**Substitution energy and density of states near the Fermi level of point defects in crystals that contain niobium**

The substitution energy and density of states near the Fermi level of 11 point defects in crystals that contain niobium were calculated with r2SCAN in VASP and are gathered in the table that follows.

```
crystal	crystal structure	defect	substitution energy (eV)	DOS within 0.4 eV of the Fermi level (states/eV per atom)
Ti5Nb	P6/mmm	Sc-doped, cell of 36 atoms	0.3	1.1
Nb2Ni	I4/mcm	Mo-doped, cell of 24 atoms	0.4	1.0
NbReSi	P-62m	Al-doped, cell of 27 atoms	0.6	0.5
NbMoN2	Pmm2	W-doped, cell of 32 atoms	2.4	0.4
Ti2NbAl9	C2/m	Ga-doped, cell of 24 atoms	0.0	0.3
NbC	rock salt	Bi-doped, cell of 32 atoms	7.5	0.3
NbSi2	P6_422	Ti-doped, cell of 27 atoms	0.0	0.3
NbAlRu2	Heusler	Si-doped, cell of 32 atoms	0.6	0.3
Nb3S4	P6_3/m	Sb-doped, cell of 28 atoms	4.3	0.3
Nb4As3P	Cm	Sb-doped, cell of 48 atoms	2.3	0.2
NbSiAs	P4/nmm	Ta-doped, cell of 24 atoms	0.3	0.2
```

Plotted against each other, the density of states near the Fermi level and the substitution energy of these crystals scatter without a clear trend. Defects here carry no charge, and their energies are taken relative to the pure elements with which atoms are exchanged.